# Computed surface energy, band gap and ionisation energy of films with (110) faces that contain hydrogen

The following table collects the calculated surface energy, band gap and ionisation energy of 14 films with (110) faces that contain hydrogen. The calculations were carried out in GPAW at the PBEsol level.

| crystal | crystal structure | film | surface energy (J/m²) | band gap (eV) | ionisation energy (eV) |
|---|---|---|---|---|---|
| MgZnHF3(110) | Cmcm | 13.5 Å | 0.565 | 5.09 | 7.8 |
| LiAlH4(110) | P-43m | 5.7 Å | 0.123 | 4.37 | 7.0 |
| Na2HF(110) | P4/mmm | 4.7 Å | 0.244 | 3.89 | 4.6 |
| Cs2PtH6(110) | Fm-3m | 9.4 Å | 0.173 | 3.68 | 5.2 |
| Na2PtH6(110) | Fm-3m | 10.2 Å | 0.282 | 3.51 | 6.1 |
| KHS(110) | P2_1/m | 9.5 Å | 0.123 | 3.20 | 4.6 |
| Rb4HCl3(110) | P4/mmm | 12.9 Å | 0.104 | 2.99 | 3.9 |
| NaHO(110) | P2_1/m | 9.4 Å | 0.172 | 2.93 | 4.3 |
| LiH(110) | rock salt | 14.1 Å | 0.802 | 2.78 | 4.3 |
| LiTeH(110) | Pmc2_1 | 7.4 Å | 0.157 | 2.65 | 5.1 |
| KH(110) | rock salt | 15.9 Å | 0.329 | 2.59 | 3.4 |
| RbH(110) | rock salt | 12.6 Å | 0.274 | 2.31 | 3.1 |
| CaH2(110) | fluorite | 17.1 Å | 0.639 | 0.24 | 2.7 |
| Ca3SnH2(110) | Cmcm | 20.7 Å | 0.888 | 0.19 | 2.9 |

The band gap ranges from 0.19 eV for Ca3SnH2(110) to 5.09 eV for MgZnHF3(110). The ionisation energy and the band gap tend to rise together across the table. Of LiTeH(110) and Rb4HCl3(110), it is LiTeH(110) that has the higher ionisation energy (5.1 eV, against 3.9 eV for Rb4HCl3(110)). Its band gap, however, is smaller: 2.65 eV against 2.99 eV.